Calculated volume per atom and density in crystals that contain carbon

Here 15 crystals that contain carbon are listed with volume per atom and density. These values were calculated in VASP 6.6.1 with LDA. The mean atomic mass is not a calculated result. It follows from the formula.

| crystal | structure | volume per atom (Å³) | density (g/cm³) | mean atomic mass (u) |
|---|---|---|---|---|
| CO2 | Pnnm | 7.94 | 3.07 | 15 |
| SiC | Cmc2_1 | 10.15 | 3.28 | 20 |
| WC | rock salt | 10.16 | 16.00 | 98 |
| Ta2CN | P4/mmm | 10.55 | 15.26 | 97 |
| LuNiC2 | Amm2 | 10.92 | 9.80 | 64 |
| V2AlC | P6_3/mmc | 11.44 | 5.11 | 35 |
| LuC2 | I4/mmm | 12.03 | 9.16 | 66 |
| LuC2 | Immm | 12.70 | 8.67 | 66 |
| Ti2GeC | P6_3/mmc | 12.70 | 5.90 | 45 |
| LaNiC2 | Amm2 | 13.18 | 6.98 | 55 |
| Ti3AlC | Pm-3m | 13.87 | 4.37 | 37 |
| CaC2 | I4/mmm | 14.82 | 2.39 | 21 |
| LaC2 | I4/mmm | 16.12 | 5.59 | 54 |
| BaC2 | I4/mmm | 21.75 | 4.11 | 54 |
| La3PbC | Pm-3m | 26.85 | 7.87 | 127 |

Of the crystals in the table, WC has the highest density, at 16.00 g/cm³. The lowest density belongs to CaC2, at 2.39 g/cm³. A higher density mostly goes with a higher mean atomic mass. This is a tendency, not a strict rule. One exception is LuNiC2. Its density of 9.80 g/cm³ exceeds the 7.87 g/cm³ of La3PbC. Its mean atomic mass, 64 u, is nevertheless lower than the 127 u of La3PbC. The volume per atom of La3PbC is 26.85 Å³. That of LuNiC2 is 10.92 Å³. This difference outweighs the heavier atoms of La3PbC. As a result, La3PbC is the less dense crystal.